A table of lattice parameter a, lattice parameter b and effective electron mass for crystals of space group Pmm2 that contain iodine

Below you will find 6 crystals of space group Pmm2 that contain iodine. Their lattice parameter a, lattice parameter b and effective electron mass were calculated with r2SCAN, and VASP 6.6.1 was the program used.

| crystal | a (Å) | b (Å) | electron mass (mₑ) |
|---|---|---|---|
| BaCaPI | 4.7737 | 4.9706 | 0.401 |
| SrCaAsI | 4.8860 | 4.9794 | 0.314 |
| CaMgAsI | 4.5131 | 4.7405 | 0.241 |
| CsSnIBrCl | 5.8272 | 5.9824 | 0.220 |
| MgZnPI | 4.1295 | 4.3186 | 0.345 |
| BaCaAsI | 4.9231 | 5.0903 | 0.358 |

Here the order by lattice parameter a and the order by lattice parameter b are identical for every crystal in the table. Among these crystals, CsSnIBrCl has the largest lattice parameter a (5.8272 Å). The smallest value, 4.1295 Å, is found for MgZnPI.